Films that contain silver: work function and density of states near the Fermi level

The 8 films that contain silver in the table below were treated with r2SCAN+SOC in the unnamed code, and their calculated work function and density of states near the Fermi level are listed.

| crystal | crystal structure | film | work function (eV) | DOS within 0.2 eV of the Fermi level (states/eV per atom) |
|---|---|---|---|---|
| AgPd2(0001) | – | 7 Å, Pd at the surface | 5.3 | 0.72 |
| BaAg2Ge2(100) | I4/mmm | 6.8 Å | 3.6 | 0.42 |
| AgPtBi2(10-10) | P-3m1 | 11.5 Å | 4.1 | 0.42 |
| Cu2AgSn(100) | – | 7 Å, Cu at the surface | 4.5 | 0.41 |
| Cu2Ag(0001) | – | 7 Å, Cu at the surface | 4.5 | 0.34 |
| Ag3Au2(10-11) | R-3m | 9.9 Å | 4.6 | 0.30 |
| Ag3Sn(100) | – | 7 Å, Ag at the surface | 4.4 | 0.30 |
| AgAu2(0001) | – | 7 Å, Au at the surface | 4.9 | 0.30 |

Of the crystals considered, AgPd2(0001) has the largest work function, at 5.3 eV, whereas BaAg2Ge2(100), at 3.6 eV, has the smallest. We find no evident correlation between the density of states near the Fermi level and the work function across these crystals.